Listed here are 7 crystals with the wurtzite structure together with their maximum zone-centre phonon frequency without LO shift and lattice parameter a, each obtained from an r2SCAN+D4 calculation in the unnamed plane-wave code.

| crystal | max. phonon at Γ, no LO shift (cm⁻¹) | a (Å) |
|---|---|---|
| CdS | 300.07 | 4.148 |
| ZnS | 345.11 | 3.791 |
| AlN | 745.73 | 3.099 |
| GaN | 705.85 | 3.173 |
| MgO | 542.35 | 3.284 |
| BN | 1149.21 | 2.539 |
| InP | 336.66 | 4.155 |

Crystals with a larger lattice parameter a mostly have a lower maximum zone-centre phonon frequency without LO shift. InP goes against this trend. Its lattice parameter a is larger than that of CdS, 4.155 Å against 4.148 Å. Yet its maximum zone-centre phonon frequency without LO shift is higher, 336.66 cm⁻¹ against 300.07 cm⁻¹. The maximum zone-centre phonon frequency without LO shift ranges from 300.07 cm⁻¹ for CdS to 1149.21 cm⁻¹ for BN. The 3 crystals that contain nitrogen have a mean maximum zone-centre phonon frequency without LO shift of 866.93 cm⁻¹, and the others one of 381.05 cm⁻¹. The series BN 1149.21 cm⁻¹, AlN 745.73 cm⁻¹, GaN 705.85 cm⁻¹ replaces one element by the next heavier one in its group, and the maximum zone-centre phonon frequency without LO shift decreases each time.